Properties of crystals of space group P-6m2: formation energy and volume per atom

This table contains formation energy and volume per atom of 13 crystals of space group P-6m2, computed at the PBEsol level with VASP 6.6.1.

\begin{tabular}{lrr}
\hline
crystal & formation energy (eV/atom) & volume per atom (Å³) \\
\hline
TaRuN2 & -0.2277 & 10.4 \\
Zr5MoN6 & -1.6180 & 11.4 \\
Zr5HfN6 & -1.9286 & 11.7 \\
Ag4B3C & 0.5632 & 12.4 \\
NiAgRu6 & 0.3682 & 13.4 \\
V3Mn3SnPb & 0.1217 & 14.4 \\
Re6WMo & 0.1323 & 14.9 \\
Fe2GeSn & -0.0868 & 15.6 \\
In2Cu3Au & 0.0585 & 16.1 \\
KIn6Cu4 & -0.0192 & 20.3 \\
Mg7Zn & 0.0072 & 21.1 \\
Lu3YZr4Hf8 & 0.0451 & 23.0 \\
CaMg14Zr & 0.0332 & 23.3 \\
\hline
\end{tabular}

Across the table, the formation energy shows no clear dependence on the volume per atom. A mean volume per atom of 11.2 Å³ is found for the 3 crystals that contain nitrogen. For the others, the mean is 17.4 Å³. The largest volume per atom in the table is found for CaMg14Zr (23.3 Å³), the smallest for TaRuN2 (10.4 Å³).